We calculated the minimum optical phonon frequency, volume per atom and maximum zone-centre phonon frequency without LO shift for 16 crystals that contain antimony with MACE-MPA-0 in MACE, and the results are listed below.

| crystal | structure | min. optical phonon at Γ (cm⁻¹) | volume per atom (Å³) | max. phonon at Γ, no LO shift (cm⁻¹) |
|---|---|---|---|---|
| ScHg2SbO6 | Fm-3m | -255.0 | 13.29 | 802.2 |
| Ca2TaSbO6 | I4/m | -183.1 | 13.99 | 770.8 |
| Zn2AuSbO4 | P2/m | -246.5 | 14.61 | 451.0 |
| FeMoSbP | P3m1 | 115.5 | 15.63 | 303.7 |
| AlIn3SbN3 | R3m | 79.0 | 18.13 | 537.8 |
| GaBSbP | Pmm2 | 82.2 | 18.85 | 486.2 |
| Nb3Sb2 | R-3m | 47.4 | 20.89 | 192.8 |
| Ga6Sb2P3N | P3m1 | 32.1 | 21.88 | 524.8 |
| Al3SbAsP | P3m1 | 57.8 | 24.21 | 420.5 |
| AgSbTeSe | P3m1 | 44.8 | 27.11 | 139.4 |
| Ga3Sb2As | I-4m2 | 56.0 | 27.75 | 222.6 |
| HfCdSb2 | P3m1 | 32.5 | 30.99 | 144.5 |
| GaIn2Sb2As | P3m1 | 37.6 | 31.92 | 200.0 |
| Bi2Sb2Te3Se3 | Pm | 24.8 | 32.30 | 165.6 |
| InAuSb2 | P-4m2 | 31.6 | 32.91 | 155.3 |
| Rb5AuSb2 | R-3m | 31.9 | 41.47 | 164.7 |

The volume per atom and the maximum zone-centre phonon frequency without LO shift tend to move in opposite directions: where the volume per atom is larger, the maximum zone-centre phonon frequency without LO shift is mostly lower. The trend is not followed by Ga6Sb2P3N and FeMoSbP. The volume per atom of Ga6Sb2P3N is larger (21.88 Å³, against 15.63 Å³ for FeMoSbP), while the maximum zone-centre phonon frequency without LO shift of Ga6Sb2P3N, at 524.8 cm⁻¹, is higher than the 303.7 cm⁻¹ of FeMoSbP.

When reading the phonon frequencies, keep one rule in mind. Negative values are really imaginary frequencies, and their presence shows that the structure is not stable in this form.